The table lists maximum atomic spin moment and maximum gap near the Fermi level for 7 point defects in crystals that contain lanthanum, calculated with PBEsol in SIESTA. The geometries were taken from a previous relaxation with r2SCAN.

| crystal | crystal structure | defect | max. spin moment of an atom (μB) | max. gap near the Fermi level (eV) |
|---|---|---|---|---|
| Cs2NaLaCl6 | Fm-3m | Te-doped, cell of 30 atoms | 0.79 | 3.2 |
| LaAlO3 | R-3c | 25% Ru | 0.69 | 1.8 |
| LaScSi2O7 | C2 | 14.3% N | 0.69 | 2.8 |
| LaClO | P4/nmm | S-doped, cell of 48 atoms | 0.63 | 3.2 |
| LaGaO3 | R-3c | 4.17% P | 0.50 | 1.6 |
| Ba2LaTaO6 | Pmm2 | La-on-Ba antisite, cell of 30 atoms | 0.25 | 2.5 |
| LaGaSe2O | Pca2_1 | Ge-doped, cell of 40 atoms | 0.21 | 1.0 |

The largest maximum atomic spin moment in the table belongs to Te-doped Cs2NaLaCl6 (0.79 μB), the smallest to Ge-doped LaGaSe2O (0.21 μB). Crystals with a larger maximum gap near the Fermi level tend to have a larger maximum atomic spin moment as well. S-doped LaClO and LaAlO3 with 25% Ru do not follow this tendency. S-doped LaClO has the larger maximum gap near the Fermi level (3.2 eV against 1.8 eV), but its maximum atomic spin moment is smaller (0.63 μB against 0.69 μB).